# Table of minimum optical phonon frequency and density for crystals that contain oxygen

Below are 9 crystals that contain oxygen. We calculated their minimum optical phonon frequency and density with rev-vdW-DF2, using VASP.

```
crystal,structure,min. optical phonon at Γ (cm⁻¹),density (g/cm³)
Pb2SO,P-4m2,-128,8.45
MgGeO3,P4mm,-68,4.21
GePbCO,P3m1,34,7.87
BaSnCO,P3m1,63,5.69
MgSn3O4,I4mm,89,5.26
TiSO,P3m1,218,3.49
SnSO,P3m1,227,5.15
IrSO,P3m1,292,9.24
CoO2,CdI2 type,459,5.30
```

TiSO has the lowest density of all entries. IrSO has the highest density. Minimum optical phonon frequency and density seem unrelated in this set of crystals. Neither follows the other in a clear way.

In this table, imaginary phonon frequencies are listed as negative numbers. A single such frequency is enough to show that the structure is not stable in this form.